The following table gives the energy above the bulk, mean nearest-neighbour distance and layer spacing for 12 sheets that contain antimony. The values are results of SevenNet-0+D3(BJ) calculations run in SevenNet 0.13.0.

| crystal | form | energy above the bulk (J/m²) | mean nearest-neighbour distance (Å) | layer spacing (Å) |
|---|---|---|---|---|
| Bi3SbTe6 | 2 layers | 0.43 | 3.0597 | 10.171 |
| BiSbTe3 | 3 layers | 0.44 | 3.0570 | 10.110 |
| InBi2SbTe4S2 | 3 layers | 0.41 | 2.8696 | 9.764 |
| CuSbPCl | 2 layers | 0.62 | 2.4938 | 7.113 |
| SbAsO4 | 2 layers | 0.53 | 1.7716 | 5.472 |
| NbSbN2Cl2 | 2 layers | 0.33 | 2.3209 | 9.567 |
| SbI3 | 2 layers | 0.21 | 3.0302 | 6.949 |
| Sb2Se3 | 3 layers | 0.43 | 2.8330 | 9.388 |
| Bi2Sb4Te7Se2 | 2 layers | 0.43 | 2.9789 | 9.979 |
| Bi3SbTe4S2 | 2 layers | 0.42 | 2.9136 | 9.826 |
| BiSbS3 | 2 layers | 0.38 | 2.6463 | 9.093 |
| Bi2Sb2Te5Se | 3 layers | 0.40 | 3.0245 | 10.069 |

Comparing the columns for mean nearest-neighbour distance and energy above the bulk reveals no consistent trend. The energy above the bulk ranges from 0.21 J/m² for SbI3 to 0.62 J/m² for CuSbPCl. The crystals BiSbTe3 and SbI3 have nearly the same mean nearest-neighbour distance (3.0570 Å and 3.0302 Å) but clearly different values of energy above the bulk (0.44 J/m² and 0.21 J/m²).